## Results for crystals that contain caesium: effective electron mass, minimum direct gap and mean nearest-neighbour distance

The table below contains 7 crystals that contain caesium, together with their effective electron mass, minimum direct gap and mean nearest-neighbour distance as calculated in Quantum ESPRESSO with PBE.

```json
[
  {"crystal": "CsRbHfF6", "structure": "P3m1", "electron mass (mₑ)": 0.52, "minimum direct gap (eV)": 7.10, "mean nearest-neighbour distance (Å)": 2.257},
  {"crystal": "CsRbPtCl6", "structure": "F-43m", "electron mass (mₑ)": 0.94, "minimum direct gap (eV)": 1.94, "mean nearest-neighbour distance (Å)": 2.648},
  {"crystal": "Cs4Br3Cl", "structure": "Cmmm", "electron mass (mₑ)": 0.33, "minimum direct gap (eV)": 4.36, "mean nearest-neighbour distance (Å)": 3.732},
  {"crystal": "CsPbCl3", "structure": "cubic perovskite", "electron mass (mₑ)": 0.29, "minimum direct gap (eV)": 2.20, "mean nearest-neighbour distance (Å)": 3.100},
  {"crystal": "Cs3NbO8", "structure": "I-42m", "electron mass (mₑ)": 1.95, "minimum direct gap (eV)": 3.02, "mean nearest-neighbour distance (Å)": 1.930},
  {"crystal": "CsH", "structure": "CsCl type", "electron mass (mₑ)": 0.38, "minimum direct gap (eV)": 2.77, "mean nearest-neighbour distance (Å)": 3.327},
  {"crystal": "Cs2BrCl", "structure": "C2/m", "electron mass (mₑ)": 0.40, "minimum direct gap (eV)": 4.44, "mean nearest-neighbour distance (Å)": 3.582}
]
```

As a general tendency, the effective electron mass is smaller where the mean nearest-neighbour distance is larger. An exception is found in Cs2BrCl and CsPbCl3: although the mean nearest-neighbour distance of Cs2BrCl is larger (3.582 Å against 3.100 Å), its effective electron mass is larger than that of CsPbCl3 (0.40 mₑ against 0.29 mₑ).